### Computed maximum shift of a host atom and defect formation energy of selected point defects in crystals that contain mercury

This table collects calculated maximum shift of a host atom and defect formation energy for 6 point defects in crystals that contain mercury. All values come from PET-OMAD-S calculations carried out in UPET.

```
crystal   crystal structure                               defect  max. shift of a host atom (Å)  defect formation energy (eV)
CdHg3Te4               Pmm2    Te interstitial, cell of 33 atoms                            1.4                           1.2
Hg2TeSe               P-4m2     H interstitial, cell of 33 atoms                            0.9                           0.3
Hg3Te2Se               P3m1     H interstitial, cell of 25 atoms                            0.7                           0.4
Cd2HgTe3              I-4m2         Hg vacancy, cell of 29 atoms                            0.3                           1.6
ZnHgS2                 P3m1         Hg vacancy, cell of 35 atoms                            0.3                           2.3
CdHgTeSe                R3m  Se-on-Te antisite, cell of 28 atoms                            0.1                          −0.3
```

The defect formation energy and the maximum shift of a host atom show no clear relation in this table. A mean defect formation energy of 0.1 eV is found for the 3 crystals that contain selenium, and one of 1.7 eV for the remainder.

The defects are neutral, and their energies are for atoms exchanged with the pure elements.